For 8 crystals of two elements, the band gap and refractive index given below were calculated with PBE+D3 using Quantum ESPRESSO. The calculations use structures relaxed earlier with PBEsol. The column for mean atomic mass reflects the formula alone, not the calculations.

\begin{tabular}{lrrr}
\hline
crystal & mean atomic mass (u) & band gap (eV) & long-wavelength refractive index \\
\hline
KCl (rock salt) & 37 & 5.266 & 1.5 \\
SiC (zinc blende) & 20 & 1.370 & 2.6 \\
GaN (wurtzite) & 42 & 1.964 & 2.4 \\
MgO (wurtzite) & 20 & 3.518 & 1.7 \\
RbCl (rock salt) & 60 & 5.057 & 1.5 \\
Mg3P2 (P-3m1) & 27 & 1.201 & 3.0 \\
LuF3 (P-3m1) & 58 & 7.764 & 1.5 \\
AgCl (rock salt) & 72 & 0.902 & 2.3 \\
\hline
\end{tabular}

Crystals with a larger band gap generally have a lower refractive index. The tendency does not hold for SiC and AgCl: the band gap of SiC is larger (1.370 eV against 0.902 eV), while its refractive index is higher (2.6 against 2.3).